The table lists the effective electron mass and density of 10 crystals that contain oxygen, calculated with rSCAN in VASP.

| crystal | electron mass (mₑ) | density (g/cm³) |
|---|---|---|
| Al2Si2O7 (Fd-3m) | 0.388 | 4.1 |
| Li2BiSbO6 (R3) | 0.494 | 6.2 |
| ScTa2AlO8 (P2) | 1.829 | 7.2 |
| RbO (Immm) | 0.671 | 3.8 |
| ZrGeO4 (R-3m) | 0.624 | 6.3 |
| SrHfO3 (cubic perovskite) | 0.481 | 7.6 |
| BaSrZr2O6 (Imm2) | 0.668 | 5.8 |
| HfSi3O8 (C2/m) | 0.969 | 6.1 |
| SnPbBi2O6 (R-3) | 0.662 | 8.6 |
| Sc2Si2O7 (Fd-3m) | 1.811 | 4.3 |

No systematic dependence of the effective electron mass on the density is apparent. The largest effective electron mass belongs to ScTa2AlO8 and the smallest effective electron mass to Al2Si2O7.